# Minimum direct gaps of crystals of space group I-4m2

Here are 10 crystals of space group I-4m2. We calculated their minimum direct gaps with PW91, using GPAW. The structures weren't relaxed with the same method. That was done beforehand with PBEsol. The mean atomic mass isn't a calculated result. It follows straight from the formula.

\begin{tabular}{lrr}
\hline
crystal & minimum direct gap (eV) & mean atomic mass (u) \\
\hline
AlGa2Sb3 & 0.42 & 88.6 \\
Mg2HgSe2S & 1.16 & 73.2 \\
Ga2InAs2P & 0.42 & 72.5 \\
GaIn2P3 & 0.85 & 65.4 \\
AlGa2As3 & 0.91 & 65.2 \\
TaSi2BiO8 & 1.64 & 47.8 \\
AlGa2P3 & 1.80 & 43.2 \\
Al2GaP3 & 1.89 & 36.1 \\
Y2AsPO8 & 4.35 & 34.3 \\
HfTiSi2O8 & 2.77 & 34.2 \\
\hline
\end{tabular}

Take AlGa2P3 1.80 eV, AlGa2As3 0.91 eV, AlGa2Sb3 0.42 eV. One element swaps for the next one down the group. The minimum direct gap falls each time. Now compare the minimum direct gap with the mean atomic mass. A larger minimum direct gap mostly comes with a lower mean atomic mass. But look at Mg2HgSe2S and GaIn2P3. Mg2HgSe2S has the larger minimum direct gap, 1.16 eV against 0.85 eV. Yet its mean atomic mass is higher: 73.2 u against 65.4 u. Mean minimum direct gap: 2.92 eV for the 3 crystals that contain oxygen, 1.06 eV for the others.

A caveat. Not all of these crystals may be makeable. This kind of calculation does not say. Some are known only on paper.